The data set covers 14 films that contain arsenic. For each of them the table gives the mean nearest-neighbour distance and surface energy, calculated with PBE in VASP.

```
crystal            crystal structure    film  mean nearest-neighbour distance (Å)  surface energy (J/m²)
Nb2AsP(010)                       Cm   6.8 Å                               2.4889                   2.33
CuAs2(100)                      Pnnm   4.7 Å                               2.3522                   0.76
B2AsN(010)                      C2/m   5.3 Å                               1.5740                   0.68
RuAs4(010)                    P2_1/c   5.1 Å                               2.4404                   0.64
Al3SbAs2(11-20)                 P3m1   6.3 Å                               2.5054                   0.63
BaNiCuAs2(100)                 I-4m2   8.4 Å                               2.5450                   0.62
AgAs2(001)                      Pnnm   9.1 Å                               2.5346                   0.59
LaAs(001)                  rock salt  12.4 Å                               3.0398                   0.56
Al2Ga3Sb2As3(100)              I-4m2   8.4 Å                               2.5197                   0.52
In5As4P(11-20)                   R3m   8.7 Å                               2.6292                   0.45
NiAsSe(001)                    P2_13   8.8 Å                               2.3779                   0.44
Al4As3F3(010)                     Cm   4.0 Å                               2.0383                   0.35
In5Sb4As(100)                  I-4m2   9.3 Å                               2.8046                   0.35
AlGaAsN(11-20)                   R3m   3.6 Å                               1.9826                   0.16
```

The surface energy ranges from 0.16 J/m² for AlGaAsN(11-20) up to 2.33 J/m² for Nb2AsP(010). In this table I see no clear relation between the mean nearest-neighbour distance and the surface energy. With mean nearest-neighbour distance values of 2.4889 Å and 2.5197 Å, Nb2AsP(010) and Al2Ga3Sb2As3(100) are almost alike in this respect. Their surface energy values, 2.33 J/m² and 0.52 J/m², are not.